Here we gather the calculated gap between filled and empty levels and maximum atomic spin moment of 10 point defects in crystals that contain tin. Every value was obtained with RPBE using SIESTA 5.4.2. It should be kept in mind that the geometries come from a prior relaxation with PBEsol.

| crystal | crystal structure | defect | gap between filled and empty levels (eV) | max. spin moment of an atom (μB) |
|---|---|---|---|---|
| SiGe6Sn5 | P3m1 | Ge vacancy (site 4 of 6), cell of 35 atoms | 0.00 | 0.000 |
| GeSnS4 | I-4 | In-doped, cell of 30 atoms | 0.00 | 0.129 |
| Si4GeSnN8 | P1 | Al-doped, cell of 28 atoms | 0.00 | 0.148 |
| MgZnSn2O6 | R3 | Bi-doped, cell of 40 atoms | 0.00 | 0.152 |
| Zn2Sn3O8 | P6_3mc | Zn vacancy (4-fold site), cell of 25 atoms | 0.07 | 0.447 |
| GeSnO4 | P-42_1m | Ge vacancy, cell of 23 atoms | 0.00 | 0.616 |
| ZrHf2Sn3N8 | P1 | Sn vacancy (site 3 of 3), cell of 27 atoms | 0.19 | 0.749 |
| Sn3N4 | P6_3/m | C-doped, cell of 28 atoms | 0.33 | 0.789 |
| TiSiGeSnO8 | Imm2 | N-doped, cell of 36 atoms | 1.19 | 0.839 |
| Na4SnO4 | P-1 | Sn vacancy, cell of 35 atoms | 0.22 | 0.984 |

If we order the crystals by gap between filled and empty levels, we see that those with a larger gap between filled and empty levels mostly also have a larger maximum atomic spin moment, though not in every case. A counterexample is provided by the Zn vacancy in Zn2Sn3O8, whose gap between filled and empty levels of 0.07 eV is larger than the 0.00 eV of the Ge vacancy in GeSnO4, while its maximum atomic spin moment (0.447 μB) is nevertheless smaller than the 0.616 μB of the Ge vacancy in GeSnO4.